For 11 films with (100) faces, the table gives the electron affinity and ionisation energy as we calculate them with PBEsol, using VASP.

| crystal | crystal structure | film | electron affinity (eV) | ionisation energy (eV) |
|---|---|---|---|---|
| AlGa4N5(100) | I-4 | 10.6 Å | 5.704 | 5.8 |
| Al3As2P(100) | I-4m2 | 5.9 Å | 5.189 | 5.4 |
| InHO2(100) | Pmn2_1 | 8.2 Å | 4.746 | 6.3 |
| Mg9Zn4Sn2O15(100) | – | 13 Å, Sn at the surface | 4.301 | 5.0 |
| Ga3In2SbAs4(100) | I-4m2 | 4.2 Å | 3.964 | 4.6 |
| AlIn4Sb5(100) | Imm2 | 4.6 Å | 3.764 | 4.9 |
| Pb5TeSe2S2(100) | I4mm | 8.6 Å | 3.762 | 4.5 |
| Si2Ge(100) | C2/m | 11.7 Å, H-capped | 3.670 | 4.5 |
| Sc4AlN5(100) | I4/m | 10.4 Å | 3.234 | 3.7 |
| NaCuSe(100) | P4/nmm | 6.0 Å | 3.155 | 3.5 |
| BaCa2As2(100) | Cmc2_1 | 9.3 Å | 2.643 | 3.1 |

Sorting the rows by ionisation energy shows that the electron affinity mostly grows along with it, so a higher ionisation energy tends to mean a larger electron affinity. The tendency does not hold for InHO2(100) and AlGa4N5(100). Although InHO2(100) has the higher ionisation energy of the two, 6.3 eV against 5.8 eV, its electron affinity of 4.746 eV is smaller than the 5.704 eV of AlGa4N5(100).